**Crystals of space group I4/mcm, with volume per atom, formation energy and density**

Listed: volume per atom, formation energy and density of 6 crystals of space group I4/mcm, computed with mBEEF in VASP 6.6.1.

| crystal | volume per atom (Å³) | formation energy (eV/atom) | density (g/cm³) |
|---|---|---|---|
| SrZrO3 | 14.019 | -3.6055 | 5.37 |
| SrTiO3 | 12.018 | -3.4431 | 5.07 |
| CaTiO3 | 11.321 | -3.4301 | 3.99 |
| SrRuO3 | 12.223 | -2.0419 | 6.43 |
| Mn2B | 8.398 | -0.0875 | 7.95 |
| Mn2C | 8.913 | 0.3425 | 7.57 |

At 14.019 Å³, the volume per atom of SrZrO3 is the largest in the table. The smallest is that of Mn2B, at 8.398 Å³. Where the volume per atom is larger, the formation energy is usually lower. The trend is not followed by SrRuO3 and SrTiO3. The volume per atom of SrRuO3 is larger (12.223 Å³, against 12.018 Å³ for SrTiO3), while the formation energy of SrRuO3, at -2.0419 eV/atom, is higher than the -3.4431 eV/atom of SrTiO3. A mean volume per atom of 12.753 Å³ is found for the 3 crystals that contain strontium, against 9.544 Å³ for the rest.